### Crystals that contain ruthenium: calculated longitudinal speed of sound, Debye temperature and mean nearest-neighbour distance

We calculated the longitudinal speed of sound, Debye temperature and mean nearest-neighbour distance of 14 crystals that contain ruthenium with MACE-MPA-0, using MACE 0.3.16, and collect the results in the table below.

```
crystal            structure  longitudinal speed of sound (km/s)  elastic Debye temperature (K)  mean nearest-neighbour distance (Å)
TiRu3O8                 C2/m                                 7.0                         491.63                                1.974
K2NbRuO6               Fm-3m                                 7.5                         587.61                                2.150
BaRuO3      cubic perovskite                                 5.8                         411.89                                2.200
Ba2HfRuO6             P4/mmm                                 6.0                         451.51                                2.220
Ru6Si2Ge               P-62m                                 6.2                         415.41                                2.401
PtRu3Si3Ge                Pm                                 5.8                         432.30                                2.446
TaRuSe4               P2_1/c                                 4.9                         302.31                                2.518
AlNiRuMo                P4mm                                 6.0                         448.17                                2.560
NiPtRu2                 Pmmm                                 5.6                         414.23                                2.562
TiAlNiRu                P4mm                                 6.4                         475.40                                2.573
TiCo3Ru3Mo              P4mm                                 6.0                         449.04                                2.574
AlPtRu                  Cmcm                                 5.0                         313.94                                2.632
Ti3Ru2                I4/mmm                                 6.4                         461.44                                2.648
Ti3TaNbRu5                Pm                                 5.3                         314.77                                2.670
```

The highest longitudinal speed of sound in the table belongs to K2NbRuO6 (7.5 km/s) and the lowest longitudinal speed of sound to TaRuSe4 (4.9 km/s). The longitudinal speed of sound and the Debye temperature are positively correlated: where the longitudinal speed of sound is higher, the Debye temperature is usually higher too. This trend is not without exceptions. Ru6Si2Ge has a higher longitudinal speed of sound than Ba2HfRuO6 (6.2 km/s against 6.0 km/s), yet its Debye temperature is lower (415.41 K against 451.51 K). For the 4 crystals that contain oxygen, we obtain a mean longitudinal speed of sound of 6.6 km/s, while the rest average 5.8 km/s.